## Computed estimated Vickers hardness, transverse speed of sound and density of states near the Fermi level of crystals that contain carbon

The table lists estimated Vickers hardness, transverse speed of sound and density of states near the Fermi level for 7 crystals that contain carbon, all calculated with GFN1-xTB in tblite.

| crystal | estimated Vickers hardness (GPa) | transverse speed of sound (km/s) | DOS within 0.2 eV of the Fermi level (states/eV per atom) |
|---|---|---|---|
| Ge3C (P-4m2) | 7.0 | 3.0 | 0.07 |
| Si2Ge3C (P3m1) | 3.9 | 2.5 | 0.10 |
| Si3Ge3SnC (Pmm2) | 5.8 | 2.9 | 0.11 |
| Ge3C (R3m) | 4.4 | 2.4 | 0.12 |
| Si4GeC5 (R3m) | 19.6 | 6.1 | 0.19 |
| Si3SnC4 (Cm) | 17.3 | 5.1 | 0.25 |
| Si6SnC (R3m) | 4.7 | 3.2 | 0.27 |

Si4GeC5 has the highest transverse speed of sound of the set, 6.1 km/s, while the lowest transverse speed of sound is that of Ge3C (R3m), 2.4 km/s. There is a general tendency for a higher transverse speed of sound to come with a higher estimated Vickers hardness. Not every pair follows the tendency. The transverse speed of sound of Si2Ge3C is higher than that of Ge3C (R3m) (2.5 km/s versus 2.4 km/s), while its estimated Vickers hardness of 3.9 GPa is lower than the 4.4 GPa of Ge3C (R3m).